### Summary of distance to the site's neighbours, maximum gap near the Fermi level and change in volume per atom across point defects in crystals that contain aluminium

For 9 point defects in crystals that contain aluminium, the table lists distance to the site's neighbours, maximum gap near the Fermi level and change in volume per atom. These are calculated values, obtained with PBEsol in GPAW.

```
crystal    crystal structure                      defect  mean distance to neighbours (Å)  max. gap near the Fermi level (eV)  change in volume (%)
Al3SbAs2                Imm2  Sn-doped, cell of 30 atoms                            2.632                                0.45                   0.0
ScAl2InO6              P-3m1  Cl-doped, cell of 40 atoms                            2.243                                2.54                   4.1
Li3AlH6                  R-3  Si-doped, cell of 40 atoms                            1.660                                2.59                   0.3
YAlO3                   R-3c                      25% Cd                            2.189                                4.25                  11.5
AlGaInAs3                 Pm  Zn-doped, cell of 24 atoms                            2.449                                0.38                  -0.5
Al2BAs3                 P3m1   P-doped, cell of 24 atoms                            1.971                                0.49                  -1.1
AlGa4As5                 R3m  Si-doped, cell of 30 atoms                            2.401                                0.32                   0.1
AlAs                wurtzite  Se-doped, cell of 36 atoms                            2.544                                1.45                   0.2
AlN                rock salt   S-doped, cell of 32 atoms                            2.236                                3.16                   6.2
```

There is a general tendency for the change in volume per atom to be larger where the maximum gap near the Fermi level is larger. There are exceptions, such as P-doped Al2BAs3 compared with Si-doped AlGa4As5. The maximum gap near the Fermi level is larger for P-doped Al2BAs3, at 0.49 eV rather than 0.32 eV, and yet the change in volume per atom is smaller, at -1.1 % rather than 0.1 %. The maximum gap near the Fermi level ranges from 0.32 eV for Si-doped AlGa4As5 up to 4.25 eV for YAlO3 with 25% Cd. The 5 crystals that contain arsenic have a mean maximum gap near the Fermi level of 0.62 eV, compared with 3.13 eV for the rest.